## Estimated Vickers hardness and bulk modulus computed for crystals that contain germanium

The estimated Vickers hardness and bulk modulus given here for 10 crystals that contain germanium are results of PBEsol calculations carried out with Quantum ESPRESSO 7.5. The mean atomic mass column follows directly from the formula, not from the calculations.

| crystal | structure | estimated Vickers hardness (GPa) | bulk modulus (GPa) | mean atomic mass (u) |
|---|---|---|---|---|
| SiGeSn2 | P-4m2 | 5.0 | 56 | 84.53 |
| Si2GeSn | Fmm2 | 4.9 | 65 | 61.88 |
| Si2GeSn | P-4m2 | 6.9 | 70 | 61.88 |
| SiGe | P-3m1 | 8.0 | 81 | 50.36 |
| SiGe | P-6m2 | 8.5 | 82 | 50.36 |
| SiGe | zinc blende | 8.7 | 83 | 50.36 |
| Si7Ge | P-4m2 | 9.1 | 91 | 33.65 |
| Ge3C | P3m1 | 7.2 | 93 | 57.48 |
| GeSn5C6 | P31m | 14.8 | 143 | 61.52 |
| GeC | zinc blende | 22.9 | 186 | 42.32 |

- A tendency is seen for the estimated Vickers hardness to be higher in crystals whose bulk modulus is higher.
- Ge3C does not follow this tendency. Compared with SiGe (P-6m2), it has the higher bulk modulus (93 GPa against 82 GPa), but the lower estimated Vickers hardness (7.2 GPa against 8.5 GPa).
- For the 3 crystals that contain carbon, the bulk modulus averages 141 GPa. The remaining crystals average 75 GPa.